Volume per atom and density for a set of crystals that contain carbon

The table lists 14 crystals that contain carbon. For each one it gives the volume per atom and density. All values were calculated with PET-OMat-S in UPET.

```
crystal    structure  volume per atom (Å³)  density (g/cm³)
TiMoCN           R3m                10.080             6.99
WMoC2          P-3m1                10.592            11.91
TaNb2CN2        P3m1                11.262            10.00
Co3SnC         Pm-3m                11.321             9.02
Ta4W2CN5          Pm                11.400            14.24
Nb6C5N          C2/m                11.410             7.66
YScC3N6           Cm                12.101             3.17
Si2GeC3           Cm                13.256             3.44
Si3GeC2       C222_1                13.506             3.71
GeSnC2        P2_1/m                14.671             6.09
ZrNbC           P2/m                15.738             6.90
Zr4Al2CN       P-3m1                16.984             5.44
Si6C             R3m                17.404             2.46
Na2Mg2TeC       Pmm2                24.694             2.62
```

Ta4W2CN5 has the highest density in the table, at 14.24 g/cm³. Si6C has the lowest, at 2.46 g/cm³. There is a clear trend. A larger volume per atom tends to come with a lower density. A few crystals may break it. The tendency does not hold for Ta4W2CN5 and TiMoCN. With 11.400 Å³ against 10.080 Å³, Ta4W2CN5 has the larger volume per atom, but with 14.24 g/cm³ against 6.99 g/cm³, its density is higher. In Ta4W2CN5, each atom has more space than in TiMoCN. On that basis alone, Ta4W2CN5 would be the lighter material. But its atoms weigh 98 u on average, against 42 u in TiMoCN. So Ta4W2CN5 is denser. Group the crystals by whether they contain silicon. The 3 that do have a mean density of 3.20 g/cm³. The others have 7.64 g/cm³. Calculations like these cannot tell whether every one of these crystals can actually be made. Some exist only on paper.